The table lists 12 point defects in crystals that contain nitrogen together with their maximum atomic spin moment and gap between filled and empty levels, as calculated with r2SCAN in VASP 6.6.1.

| crystal | crystal structure | defect | max. spin moment of an atom (μB) | gap between filled and empty levels (eV) |
|---|---|---|---|---|
| Si5GeN8 | Cc | C-doped, cell of 28 atoms | 0.39 | 1.4 |
| Al2GaInN4 | P-42m | N interstitial, cell of 33 atoms | 0.38 | 1.3 |
| LiGe2N3 | Cmc2_1 | C-doped, cell of 36 atoms | 0.39 | 1.3 |
| Al2GaIn3N6 | Cm | N interstitial, cell of 25 atoms | 0.40 | 0.7 |
| Mg3BN3 | P4/mmm | B interstitial, cell of 57 atoms | 0.07 | 0.6 |
| Si3N4 | I-43d | Si vacancy, cell of 27 atoms | 0.52 | 0.5 |
| Al2Ga3InN6 | Cm | 16.7% Mn | 3.65 | 0.5 |
| Al3AsPN | Imm2 | As interstitial, cell of 31 atoms | 0.28 | 0.4 |
| SiGeSnN4 | P2_1/m | 25% B | 0.38 | 0.1 |
| CaLiN | Pnma | Ca vacancy, cell of 23 atoms | 0.46 | 0.0 |
| MgSnN2 | R3m | C-doped, cell of 28 atoms | 0.41 | 0.0 |
| CuBC4N4 | P-43m | Ga-doped, cell of 40 atoms | 0.16 | 0.0 |

Al2Ga3InN6 with 16.7% Mn comes out on top for maximum atomic spin moment with 3.65 μB, while the B interstitial in Mg3BN3 sits at the bottom with 0.07 μB. As far as this table goes, the maximum atomic spin moment and the gap between filled and empty levels look unrelated. The 3 crystals that contain indium have a mean maximum atomic spin moment of 1.48 μB, compared with 0.34 μB for the rest.